Values of density, lattice parameter a and formation energy for crystals of the Cu3Au type

The table below lists the density, lattice parameter a and formation energy of 8 crystals of the Cu3Au type, calculated with LDA in CP2K 2026.2. Unlike the other columns, the mean atomic mass is derived from the formula rather than from the calculations.

| crystal | mean atomic mass (u) | density (g/cm³) | a (Å) | formation energy (eV/atom) |
|---|---|---|---|---|
| TiNi3 | 56.0 | 8.52 | 3.52 | −0.52 |
| LaPb3 | 190.1 | 11.23 | 4.83 | −0.55 |
| GaNi3 | 61.5 | 9.55 | 3.50 | −0.34 |
| TiAl3 | 32.2 | 3.61 | 3.90 | −0.42 |
| ZrNi3 | 66.8 | 9.09 | 3.66 | −0.47 |
| AlNi3 | 50.8 | 8.03 | 3.48 | −0.49 |
| LaBi3 | 191.5 | 10.66 | 4.92 | −0.59 |
| Ni3Si | 51.0 | 8.42 | 3.43 | −0.51 |

Crystals with a higher mean atomic mass generally have a higher density as well. Against this tendency, the density of ZrNi3 is lower than that of GaNi3, 9.09 g/cm³ as opposed to 9.55 g/cm³, even though ZrNi3 has the higher mean atomic mass of the two (66.8 u as opposed to 61.5 u). Between the two, ZrNi3 has the heavier atoms yet the lower density. The reason is the space they fill: 12.21 Å³ per atom for ZrNi3 and 10.68 Å³ for GaNi3. Values of the density extend from 11.23 g/cm³ in the case of LaPb3 to 3.61 g/cm³ in the case of TiAl3.